For 15 crystals that contain aluminium, we compute the effective electron mass and band gap with LDA, using CP2K 2026.2, and collect the results in the table below. Before these calculations, we relax the crystal structures with PBEsol. The column for mean atomic mass needs no calculation, since the formula alone determines it.

```
crystal      structure  mean atomic mass (u)  electron mass (mₑ)  band gap (eV)
Al4In3As4P3        R3m                  60.4                0.08           0.73
AlGa3In4N8         P-4                  50.5                0.09           0.62
Al3Ga3In2N8         Pm                  39.5                0.19           1.17
AlGa2InO6           Cm                  37.7                0.25           2.20
Al3In2BN6           Cm                  33.8                0.27           1.66
Sc3Al2N5          Immm                  25.9                0.30           0.39
Al5GaN6           P3m1                  24.1                0.31           3.52
ScAl7N8             Cm                  21.6                0.34           4.06
ScAlGaInO6          R3                  35.2                0.35           3.01
AlGa2AsN4           Pm                  37.2                0.43           0.32
Al2InB3N6           Cm                  23.8                0.45           1.93
LaAlO3            Imma                  42.8                0.51           3.60
Y3AlO6              R3                  39.0                0.55           4.52
Sc2Al2GaSb5         Cc                  82.2                0.64           0.73
VAlC2           P6_3mc                  25.5                0.65           0.54
```

Of all the crystals here, VAlC2 shows the largest effective electron mass, at 0.65 mₑ, while Al4In3As4P3 shows the smallest effective electron mass, at 0.08 mₑ. In this table, the effective electron mass and the mean atomic mass show no clear relation. The effective electron mass is almost the same for Sc2Al2GaSb5 (0.64 mₑ) and VAlC2 (0.65 mₑ). Their mean atomic masses, 82.2 u and 25.5 u, are clearly different. Averaged over the 7 crystals that contain indium, the effective electron mass is 0.24 mₑ. For the remaining crystals, the mean is 0.47 mₑ.